### Maximum atomic spin moment and volume per atom of crystals that contain manganese: calculated values

Please find below the maximum atomic spin moment and volume per atom of 10 crystals that contain manganese, which I calculated with WC in SIESTA.

| crystal | structure | max. spin moment of an atom (μB) | volume per atom (Å³) |
|---|---|---|---|
| Mn3CoB4 | Pm | 1.9 | 8.06 |
| Mn4Sn2CN | P-3m1 | 2.1 | 12.47 |
| MgMn4O8 | R-3m | 2.4 | 10.41 |
| Mn3Zn2O8 | C2/m | 2.7 | 10.09 |
| MnFe2CoNi8 | Pmmm | 3.3 | 10.71 |
| MnFe2Ni8Pd | Pmmm | 3.3 | 11.12 |
| MnInNi2 | Heusler | 3.5 | 13.30 |
| MnBi | NiAs type | 3.5 | 22.47 |
| Mn2Cd2Te3Se | P3m1 | 4.5 | 24.48 |
| MnCd4S5 | R3m | 4.6 | 24.30 |

The volume per atom is largest for Mn2Cd2Te3Se and smallest for Mn3CoB4, at 24.48 Å³ and 8.06 Å³. The maximum atomic spin moment and the volume per atom tend to rise together: crystals with a larger maximum atomic spin moment mostly show a larger volume per atom. This does not hold for Mn3Zn2O8 and Mn4Sn2CN. The maximum atomic spin moment of Mn3Zn2O8 is larger, at 2.7 μB against 2.1 μB, but its volume per atom is smaller, at 10.09 Å³ against 12.47 Å³.